Calculations with AM05 in VASP give the maximum zone-centre phonon frequency without LO shift, minimum direct gap and mean nearest-neighbour distance of the 10 crystals that contain aluminium shown in the table.

| crystal | max. phonon at Γ, no LO shift (cm⁻¹) | minimum direct gap (eV) | mean nearest-neighbour distance (Å) |
|---|---|---|---|
| AlBN2 (P3m1) | 1020.7 | 5.1 | 1.641 |
| Sc3AlN4 (Pmmm) | 679.7 | 0.2 | 2.156 |
| ScAlN2 (P3m1) | 661.9 | 3.2 | 1.940 |
| AlN (rock salt) | 468.7 | 5.7 | 2.021 |
| AlAgS2 (P3m1) | 443.4 | 1.9 | 2.399 |
| Al2SbP (R3m) | 412.5 | 0.4 | 2.452 |
| Al4SbP3 (P-43m) | 402.6 | 0.5 | 2.426 |
| Al3SbAs2 (I-4m2) | 363.9 | 1.1 | 2.512 |
| GaAlAs2 (P3m1) | 353.4 | 0.7 | 2.456 |
| Mg2AlCuSe4 (I-42m) | 341.2 | 1.4 | 2.453 |

Of all entries, AlBN2 has the highest maximum zone-centre phonon frequency without LO shift (1020.7 cm⁻¹) and Mg2AlCuSe4 the lowest (341.2 cm⁻¹). A larger mean nearest-neighbour distance mostly goes with a lower maximum zone-centre phonon frequency without LO shift in this table. Compare Al3SbAs2 and Mg2AlCuSe4: the mean nearest-neighbour distance is 2.512 Å for Al3SbAs2 and 2.453 Å for Mg2AlCuSe4, so Al3SbAs2 has the larger mean nearest-neighbour distance. Its maximum zone-centre phonon frequency without LO shift, however, is higher: 363.9 cm⁻¹ against 341.2 cm⁻¹.